Here the calculated band gaps are shown for 8 crystals that contain germanium. The values come from PW91 calculations carried out in GPAW 26.7.0. The crystal structures used here were relaxed beforehand with PBE. No calculation is involved in the mean atomic mass, which is obtained from the formula.

```
crystal      structure  band gap (eV)  mean atomic mass (u)
GeO2            P3_221          3.246                  34.9
SiGeSn2O8         Pmmm          1.115                  38.8
CoNiGe4         P4/mmm          0.000                  68.0
Zr2Ti2Si3Ge         Pm          0.000                  54.4
Hf4Pt7Ge6        Im-3m          0.000                 148.0
Si4Ge             C2/m          0.607                  37.0
W3Si5Ge           Fmm2          0.000                  85.0
Si3GeO8           Pmmm          3.575                  23.7
```

As a general tendency, the mean atomic mass and the band gap move in opposite directions: crystals whose mean atomic mass is higher usually have a smaller band gap. This does not hold for SiGeSn2O8 and Si4Ge. Although SiGeSn2O8 has the higher mean atomic mass of the two (38.8 u against 37.0 u), its band gap is larger, at 1.115 eV against 0.607 eV. Taken together, the 3 crystals in the table that contain oxygen have a mean band gap of 2.645 eV. For the other crystals, the mean is 0.121 eV. The band gaps obtained with PW91 usually fall below those found in measurements.